Summary of computed maximum gap near the Fermi level, outward shift of the neighbours and maximum shift of a host atom for point defects in crystals that contain nitrogen

The table lists the maximum gap near the Fermi level, outward shift of the neighbours and maximum shift of a host atom of 9 point defects in crystals that contain nitrogen, calculated with PBEsol in Quantum ESPRESSO.

| crystal | crystal structure | defect | max. gap near the Fermi level (eV) | mean outward shift of neighbours (Å) | max. shift of a host atom (Å) |
|---|---|---|---|---|---|
| B3PN2 | Cm | P-on-N antisite (site 4 of 4), cell of 36 atoms | 0.7 | 0.23 | 0.28 |
| Al2GaInN4 | P-42m | N vacancy, cell of 31 atoms | 2.4 | −0.01 | 0.38 |
| CaLiN | Pnma | Ca-on-Li antisite, cell of 24 atoms | 1.4 | 0.09 | 0.21 |
| Y2Sc3N5 | C2/m | N vacancy (next to 2 Sc and 4 Y), cell of 29 atoms | 0.3 | 0.07 | 0.12 |
| Ga3AlN4 | P-43m | Ga-on-Al antisite, cell of 32 atoms | 2.2 | 0.05 | 0.05 |
| Sc4InN5 | C2/m | N vacancy (next to 1 In and 5 Sc), cell of 29 atoms | 0.4 | 0.06 | 0.19 |
| Si2GeSn3N8 | C2 | Si-on-Sn antisite (site 2 of 2), cell of 28 atoms | 1.2 | −0.26 | 0.34 |
| AlB3N4 | Amm2 | N vacancy (next to 4 B), cell of 47 atoms | 2.0 | 0.19 | 0.23 |
| Ti3N2O3 | Cmcm | O vacancy (3-fold site), cell of 47 atoms | 1.8 | 0.25 | 0.31 |

The outward shift of the neighbours was largest for the O vacancy in Ti3N2O3 (0.25 Å) and smallest for the Si-on-Sn antisite in Si2GeSn3N8 (−0.26 Å). A comparison of the outward shift of the neighbours with the maximum gap near the Fermi level revealed no systematic connection for these crystals.